Tabulated densities of states near the Fermi level of crystals of space group P-3m1 that contain selenium

For 9 crystals of space group P-3m1 that contain selenium, the densities of states near the Fermi level were calculated with optB88-vdW in SIESTA 5.4.2. The values are collected in the following table. The geometries had been optimized with PBE+D3(BJ) prior to the calculations reported here. The mean atomic mass follows from the chemical formula, so it does not depend on the calculations.

| crystal | DOS within 0.2 eV of the Fermi level (states/eV per atom) | mean atomic mass (u) |
|---|---|---|
| Ti2TaSe2S4 | 0.34 | 63 |
| TaSn2Se2S4 | 0.26 | 78 |
| Hf2TaSe2S4 | 0.28 | 92 |
| VPtSe4 | 0.45 | 94 |
| TaPt2Se2S4 | 0.33 | 95 |
| ZrPtSe4 | 0.15 | 100 |
| PtSnSe4 | 0.15 | 105 |
| Pt2SnSe6 | 0.16 | 109 |
| HfPtSe4 | 0.11 | 115 |

Of all entries, VPtSe4 shows the highest density of states near the Fermi level and HfPtSe4 the lowest, with values of 0.45 states/eV per atom and 0.11 states/eV per atom. A crystal with a higher density of states near the Fermi level usually has a lower mean atomic mass, with some exceptions. VPtSe4 and TaSn2Se2S4 run against this tendency. VPtSe4 has the higher density of states near the Fermi level of the two (0.45 states/eV per atom and 0.26 states/eV per atom), while its mean atomic mass is higher (94 u and 78 u).

Not all of these crystals are necessarily accessible in practice. The calculations do not address this, and some exist only on paper.